**Calculated gap between filled and empty levels and defect formation energy of point defects in crystals that contain aluminium**

This page collects gap between filled and empty levels and defect formation energy for 11 point defects in crystals that contain aluminium. All values come from PBEsol calculations in VASP.

| crystal | crystal structure | defect | gap between filled and empty levels (eV) | defect formation energy (eV) |
|---|---|---|---|---|
| ScAlCu2O4 | C2/m | Sc-on-Al antisite, cell of 32 atoms | 2.10 | -1.3 |
| Al3In3As2P4 | Cm | Al-on-In antisite (next to 4 P), cell of 36 atoms | 1.38 | -0.7 |
| AlInAsP | P3m1 | Al-on-In antisite, cell of 36 atoms | 0.90 | -0.8 |
| AlGaIn2N4 | Pc | In-on-Ga antisite, cell of 32 atoms | 0.78 | 1.6 |
| AlIn5As6 | Cm | As-on-In antisite (site 1 of 5), cell of 36 atoms | 0.00 | 1.6 |
| AlGa10InAs2P10 | P1 | As interstitial, cell of 25 atoms | 0.00 | 2.5 |
| Al4In4Sb5As3 | R3m | As-on-Al antisite (next to 4 Sb), cell of 48 atoms | 0.00 | 1.4 |
| InAlN2 | R-3m | In vacancy, cell of 27 atoms | 0.00 | 3.4 |
| Al2In4Sb3As3 | Cm | Sb vacancy (next to 4 In), cell of 23 atoms | 0.00 | 1.6 |
| AlSb | zinc blende | Sb vacancy, cell of 31 atoms | 0.00 | 3.6 |
| AlIn2Sb2As | P3m1 | As-on-In antisite (next to 4 Sb), cell of 24 atoms | 0.00 | 1.1 |

At the top of the range for defect formation energy stands the Sb vacancy in AlSb with 3.6 eV. At the bottom stands the Sc-on-Al antisite in ScAlCu2O4 with -1.3 eV. Crystals with a larger gap between filled and empty levels mostly have a lower defect formation energy. Compare the In-on-Ga antisite in AlGaIn2N4 with the As-on-In antisite in AlIn2Sb2As: the In-on-Ga antisite in AlGaIn2N4 has the larger gap between filled and empty levels, 0.78 eV against 0.00 eV, while its defect formation energy of 1.6 eV is higher than the 1.1 eV of the As-on-In antisite in AlIn2Sb2As.

All defects here carry no charge. We take their energies for atoms exchanged with the pure elements.